I calculated the band gap, effective electron mass and effective hole mass of 6 crystals that contain phosphorus with r2SCAN+rVV10 in VASP, and the table below lists the results. I used structures relaxed beforehand with PBE. Mean atomic masses follow from the formulas alone.

```
crystal      structure  band gap (eV)  electron mass (mₑ)  mean atomic mass (u)  hole mass (mₑ)
B2PN              P3m1           0.59               0.405                 16.65            0.31
Al6AsP5           P3m1           1.93               0.342                 32.64            0.41
Al12SbAsP10       Amm2           1.16               0.300                 34.59            0.40
Al3GaB2As5P         Cm           0.45               0.291                 48.16            0.26
Cd4P6ICl            C2           1.39               0.328                 66.49            0.53
In6AsP5           P3m1           0.59               0.054                 76.56            0.16
```

On the whole the band gap goes up with the effective hole mass, with some exceptions. Compare Al3GaB2As5P and In6AsP5. The effective hole mass of Al3GaB2As5P is larger (0.26 mₑ against 0.16 mₑ), and still its band gap is smaller (0.45 eV against 0.59 eV). Al6AsP5 has the largest band gap in the table (1.93 eV), and Al3GaB2As5P has the smallest band gap (0.45 eV).